# Density and formation energy across a set of crystals that contain niobium

Using PBE in VASP 6.6.1, density and formation energy were calculated for 18 crystals that contain niobium, and the table gives the results. Unlike the other columns, the mean atomic mass comes from the formula, not from the calculations.

```
crystal,density (g/cm³),formation energy (eV/atom),mean atomic mass (u)
La3NbO7 (Cmcm),6.183,-3.3423,56.51
LiZrNbCu (Pmm2),6.357,0.1911,63.65
Ca2ScNbO6 (I4/m),4.131,-3.1159,31.40
TiNb2C (P6_3/mmc),6.726,-0.3173,61.42
Hf3Ti4NbSi8 (Pmm2),6.816,-0.4620,65.28
TiNbO4 (P-4m2),5.369,-2.6741,34.13
TaNbCo12Mo2 (P-6m2),10.370,-0.1386,73.31
Nb3Co3Ru5Mo (Pmm2),10.379,-0.1042,88.07
NbV2MoO8 (Pm),5.279,-2.3128,34.89
Nb2Ni2Si3Ge (Pm),6.607,-0.3377,57.51
ZrNb2Pb3O9 (Pmm2),8.193,-2.1646,69.51
Li3NbV3O8 (R-3m),4.322,-2.2572,26.30
TaNb3N4 (Cmmm),9.915,-0.9695,64.46
TaNbTl6Se8 (P-43m),6.776,-0.6006,133.24
KLiNbBiO6 (R3),5.447,-1.7980,44.39
NbCrSi (P-62m),6.814,-0.5112,57.66
HfTa2Nb4N7 (Cm),10.930,-1.1081,72.15
NbCrO4 (Cmcm),4.471,-2.3120,34.82
```

As a rule, a higher formation energy goes with a higher mean atomic mass in this table. Compare LiZrNbCu with TaNbTl6Se8: LiZrNbCu has the higher formation energy, 0.1911 eV/atom against -0.6006 eV/atom, and still its mean atomic mass (63.65 u) is lower than that of TaNbTl6Se8 (133.24 u).

The same kind of exception occurs for Nb2Ni2Si3Ge against ZrNb2Pb3O9. With -0.3377 eV/atom, Nb2Ni2Si3Ge has the higher formation energy of the two (-2.1646 eV/atom for ZrNb2Pb3O9), while its mean atomic mass of 57.51 u is lower than the 69.51 u of ZrNb2Pb3O9. At the top of the range, LiZrNbCu reaches a formation energy of 0.1911 eV/atom. At the bottom stands La3NbO7 with -3.3423 eV/atom.